## Crystals of space group Fm-3m that contain oxygen and their calculated effective electron mass and minimum optical phonon frequency

The following table summarises the effective electron mass and minimum optical phonon frequency of 8 crystals of space group Fm-3m that contain oxygen, each calculated with PBEsol as implemented in VASP.

```
crystal    electron mass (mₑ)  min. optical phonon at Γ (cm⁻¹)
NbVAg2O6                0.269                           -325.2
LuTaGe2O6               0.278                           -266.0
CaTi2GeO6               0.553                           -231.0
ScPb2BiO6               0.414                           -183.8
LuNbPb2O6               0.268                           -180.6
CaTi2SnO6               0.577                           -178.5
BaTi2SnO6               0.592                           -174.1
Sr2TaAlO6               0.760                            -44.8
```

Looking down the table, one sees that the minimum optical phonon frequency mostly follows the effective electron mass: crystals with a larger effective electron mass usually have a higher minimum optical phonon frequency. A comparison of LuTaGe2O6 with LuNbPb2O6 runs against this tendency: LuTaGe2O6 has a larger effective electron mass (0.278 mₑ against 0.268 mₑ), and yet its minimum optical phonon frequency, -266.0 cm⁻¹, is lower than the -180.6 cm⁻¹ of LuNbPb2O6.

The minimum optical phonon frequency is highest for Sr2TaAlO6 (-44.8 cm⁻¹) and lowest for NbVAg2O6 (-325.2 cm⁻¹). The effective electron mass hardly distinguishes NbVAg2O6 (0.269 mₑ) from LuNbPb2O6 (0.268 mₑ), but the minimum optical phonon frequency does: -325.2 cm⁻¹ against -180.6 cm⁻¹.

The frequencies below zero in the table are imaginary frequencies, written with a minus sign by convention. They tell us that the structure is not stable in the form in which it was computed. The calculations do not establish that every crystal listed can be made, and some of them exist only on paper.